For 12 point defects in crystals that contain germanium we calculated outward shift of the neighbours, maximum shift of a host atom and defect formation energy with PBE, using CP2K, and collected the results in the table.

| crystal | crystal structure | defect | mean outward shift of neighbours (Å) | max. shift of a host atom (Å) | defect formation energy (eV) |
|---|---|---|---|---|---|
| Ge11Pb | P3m1 | Ge vacancy (site 3 of 11), cell of 47 atoms | −0.621 | 2.38 | 0.1 |
| Si3Ge7 | R3m | Ge vacancy (site 1 of 7), cell of 29 atoms | −0.615 | 2.29 | 2.0 |
| Si3Ge5Sn2 | R3m | Si vacancy (site 1 of 3), cell of 29 atoms | −0.531 | 2.02 | 0.6 |
| Si5Ge2 | R-3m | Ge vacancy (next to 1 Ge and 3 Si), cell of 41 atoms | −0.343 | 0.54 | 3.4 |
| GeTe | R3m | Te vacancy, cell of 31 atoms | −0.327 | 0.36 | 2.6 |
| PdIrGe | P4/nmm | Pd vacancy, cell of 23 atoms | −0.233 | 0.23 | 1.0 |
| Si2GeSn | P-4m2 | Si vacancy, +2.4% biaxial strain in the (001) plane, cell of 31 atoms | −0.209 | 0.39 | 1.7 |
| GeBiSbTe4 | – | Ge vacancy, sheet, cell of 27 atoms | −0.075 | 0.25 | 1.6 |
| Si5Ge | I-4m2 | Si-on-Ge antisite, cell of 30 atoms | −0.045 | 0.05 | 0.0 |
| ZrTi2GeO8 | Pm | Ge-on-Ti antisite (site 2 of 2), cell of 24 atoms | −0.045 | 0.14 | 4.9 |
| Si3GeO8 | C2 | Ge-on-Si antisite (site 2 of 2), cell of 24 atoms | 0.124 | 0.17 | 3.9 |
| Si4GeC | P3m1 | Si-on-C antisite, cell of 24 atoms | 0.270 | 0.32 | −1.8 |

No crystal here exceeds the outward shift of the neighbours of the Si-on-C antisite in Si4GeC, which is 0.270 Å, and none falls below that of the Ge vacancy in Ge11Pb, which is −0.621 Å. Crystals with a larger outward shift of the neighbours mostly have a smaller maximum shift of a host atom. The tendency does not hold for the Si-on-C antisite in Si4GeC and the Si-on-Ge antisite in Si5Ge. The outward shift of the neighbours of the Si-on-C antisite in Si4GeC is larger, at 0.270 Å against −0.045 Å, but its maximum shift of a host atom is larger: 0.32 Å against 0.05 Å.

The defect energies are for neutral defects, with atoms exchanged with the pure elements.